## Crystals that contain vanadium and their density of states near the Fermi level, maximum atomic spin moment and mean nearest-neighbour distance

We calculated the density of states near the Fermi level, maximum atomic spin moment and mean nearest-neighbour distance of 8 crystals that contain vanadium with PW91. The runs were done in VASP. The table shows the results.

| crystal | structure | DOS within 0.2 eV of the Fermi level (states/eV per atom) | max. spin moment of an atom (μB) | mean nearest-neighbour distance (Å) |
|---|---|---|---|---|
| VCo2Si | Heusler | 1.1 | 0.97 | 2.46 |
| VCo2Sn | Heusler | 1.1 | 1.03 | 2.61 |
| ZrHfVO6 | P3m1 | 0.3 | 1.06 | 2.11 |
| VOs2Si | Heusler | 0.6 | 0.81 | 2.60 |
| VMn2Si | Heusler | 0.7 | 0.56 | 2.45 |
| Li2VF6 | P-31m | 0.7 | 0.96 | 1.91 |
| VSnPbC | P3m1 | 0.8 | 1.40 | 2.24 |
| VFe2Si | Heusler | 1.0 | 0.46 | 2.44 |

No clear tendency connects the maximum atomic spin moment with the mean nearest-neighbour distance in these crystals. Split the table into the 4 crystals that contain silicon and the rest. The mean maximum atomic spin moment is 0.70 μB for the first group and 1.11 μB for the second.

The maximum atomic spin moment is largest for VSnPbC (1.40 μB) and smallest for VFe2Si (0.46 μB). VCo2Si and Li2VF6 are close in maximum atomic spin moment (0.97 μB and 0.96 μB). They are far apart in mean nearest-neighbour distance (2.46 Å and 1.91 Å).